This table covers 8 crystals of space group P4/mmm. Their density, refractive index and static permittivity come from r2SCAN calculations run in the unnamed code.

| crystal | density (g/cm³) | long-wavelength refractive index | static relative permittivity |
|---|---|---|---|
| Sr2TeS | 4.2 | 2.2 | 17.27 |
| RbKCl2 | 2.4 | 1.5 | 5.13 |
| ZrHfO4 | 8.5 | 2.3 | 37.31 |
| Li2BrCl | 2.9 | 1.7 | 38.70 |
| Cs2BrCl | 4.2 | 1.7 | 8.00 |
| Ag2BrCl | 6.0 | 2.2 | 13.07 |
| K2BrCl | 2.4 | 1.5 | 5.11 |
| BaYSe2F | 4.9 | 2.2 | 26.52 |

Crystals with a higher static permittivity mostly have a higher refractive index as well. Compare Li2BrCl with Sr2TeS: the static permittivity is 38.70 against 17.27, while the refractive index is 1.7 against 2.2, so Li2BrCl has the lower refractive index despite the higher static permittivity. Li2BrCl has the highest static permittivity, 38.70, while K2BrCl has the lowest, 5.11.